### Volume per atom and density of states near the Fermi level for a set of crystals that contain tantalum

This file holds volume per atom and density of states near the Fermi level for 11 crystals that contain tantalum. The values come from OFR2 calculations run in VASP 6.6.1.

| crystal | volume per atom (Å³) | DOS within 0.2 eV of the Fermi level (states/eV per atom) |
|---|---|---|
| TiTa2W (Heusler) | 16.824 | 1.45 |
| Ti2Ta (Cmcm) | 17.315 | 1.26 |
| ScTa5 (P-62m) | 18.824 | 1.19 |
| Ta7Ir (Pm-3) | 17.426 | 0.84 |
| Ta2Cu3 (I4/mmm) | 13.975 | 0.80 |
| Ta2Al3 (I4/mmm) | 16.317 | 0.78 |
| Ta2Ag3 (I4/mmm) | 16.920 | 0.74 |
| HfTi2TaN4 (Pmm2) | 10.239 | 0.43 |
| Hf2TaN (Cmmm) | 15.925 | 0.42 |
| TaN (rock salt) | 10.604 | 0.42 |
| ZrTaNb2N4 (P3m1) | 10.849 | 0.22 |

The table shows a trend. Where the volume per atom is larger, the density of states near the Fermi level is mostly higher. The trend does not hold for Ta7Ir and TiTa2W. Volume per atom: 17.426 Å³ for Ta7Ir, 16.824 Å³ for TiTa2W. Density of states near the Fermi level: 0.84 states/eV per atom for Ta7Ir, 1.45 states/eV per atom for TiTa2W. So Ta7Ir has the larger volume per atom, but its density of states near the Fermi level is lower. Likewise, Ta2Ag3 has a larger volume per atom than Ta2Cu3, 16.920 Å³ against 13.975 Å³, but a lower density of states near the Fermi level, 0.74 states/eV per atom against 0.80 states/eV per atom. For the 4 crystals that contain nitrogen, the volume per atom averages 11.904 Å³. For the remaining crystals it averages 16.800 Å³. Among these crystals, the volume per atom of ScTa5 is largest, at 18.824 Å³. The volume per atom of HfTi2TaN4 is smallest, at 10.239 Å³. TiTa2W and Ta2Ag3 are close in volume per atom, with 16.824 Å³ and 16.920 Å³. Still, their values of density of states near the Fermi level are far apart, 1.45 states/eV per atom and 0.74 states/eV per atom.